For 10 point defects in crystals that contain gallium, the change in volume per atom, distance to the site's neighbours and substitution energy were obtained from PBE calculations carried out with VASP, and the results are collected in the following table.

| crystal | crystal structure | defect | change in volume (%) | mean distance to neighbours (Å) | substitution energy (eV) |
|---|---|---|---|---|---|
| Ga2CdO4 | spinel | Pb-doped, cell of 28 atoms | 4.5 | 2.31 | 3.1 |
| AlGaInP3 | Imm2 | Sn-doped, cell of 30 atoms | 2.5 | 2.69 | 2.4 |
| GaCuSe2 | I-42d | Sn-doped, cell of 32 atoms | 2.4 | 2.72 | 1.2 |
| AlGaInAs3 | Cm | Hg-doped, cell of 24 atoms | 1.7 | 2.65 | 1.7 |
| Al3Ga3PN5 | P3m1 | Ge-doped, cell of 36 atoms | 0.9 | 1.94 | 2.4 |
| YScGaN3 | P3m1 | C-doped, −3% biaxial strain in the (0001) plane, cell of 24 atoms | 0.5 | 2.26 | 3.4 |
| GaPt6Sn | P4/mmm | Sb-doped, cell of 32 atoms | 0.3 | 2.87 | 0.6 |
| Ga2CdSe4 | I-4 | Al-doped, cell of 35 atoms | 0.1 | 2.46 | 0.5 |
| SrZrGa4Pd4 | P4mm | Pt-doped, cell of 30 atoms | 0.0 | 2.59 | -0.4 |
| AlGaIn2O6 | P-6m2 | Si-doped, cell of 30 atoms | -2.8 | 1.87 | -0.8 |

The extremes of the substitution energy in this set are C-doped YScGaN3, at 3.4 eV, and Si-doped AlGaIn2O6, at -0.8 eV, the former being the highest and the latter the lowest. A larger change in volume per atom is usually accompanied by a higher substitution energy in this table. Not every pair follows the trend. Sn-doped GaCuSe2, whose change in volume per atom is larger than that of C-doped YScGaN3 (2.4 % versus 0.5 %), has a substitution energy of 1.2 eV, which is lower than the 3.4 eV found for C-doped YScGaN3.

Only neutral defects are treated, and the energies assume that atoms are exchanged with the pure elements.